Below are the mean nearest-neighbour distance and electron affinity for 10 single layers that contain tellurium, calculated with WC as implemented in SIESTA.

| crystal | mean nearest-neighbour distance (Å) | electron affinity (eV) |
|---|---|---|
| GeTe | 2.7390 | 3.485 |
| BiSbTeSe2 | 2.9201 | 4.912 |
| InTe | 2.8164 | 3.735 |
| Ga2TeS | 2.4453 | 3.721 |
| Ga4TeSeS2 | 2.4155 | 3.692 |
| MnBi2Te4 | 2.9829 | 3.959 |
| CdBi2Te4 | 3.0383 | 4.436 |
| PbBi2Te4 | 3.1328 | 4.422 |
| BiSb5Te9 | 3.0381 | 4.281 |
| GeBiSbTe4 | 2.9871 | 4.142 |

PbBi2Te4 has the largest mean nearest-neighbour distance in the table at 3.1328 Å, while Ga4TeSeS2 has the smallest at 2.4155 Å. There is a general tendency for the electron affinity to be larger where the mean nearest-neighbour distance is larger, with some exceptions. This does not hold for BiSb5Te9 and BiSbTeSe2: the mean nearest-neighbour distance of BiSb5Te9 is larger (3.0381 Å compared with 2.9201 Å), but its electron affinity is smaller, 4.281 eV against 4.912 eV.